**Fermi velocity and mean nearest-neighbour distance of crystals of two elements**

The following table gives calculated Fermi velocity and mean nearest-neighbour distance for 7 crystals of two elements. The calculations used PBE and were carried out with GPAW.

```
crystal,structure,mean Fermi velocity (×10⁵ m/s),mean nearest-neighbour distance (Å)
AgF,rock salt,2.015,2.5111
ZrTe,WC type,2.732,2.9223
TiAl,WC type,2.929,2.8568
YTe,zinc blende,4.488,2.9672
TiGe2,Immm,5.627,2.7649
Ga2Pt,P4/mmm,7.734,2.5551
GaSb,Immm,12.226,2.8794
```

Within the present data, the Fermi velocity gives little indication of the mean nearest-neighbour distance. Values of the mean nearest-neighbour distance lie between 2.5111 Å, for AgF, and 2.9672 Å, for YTe.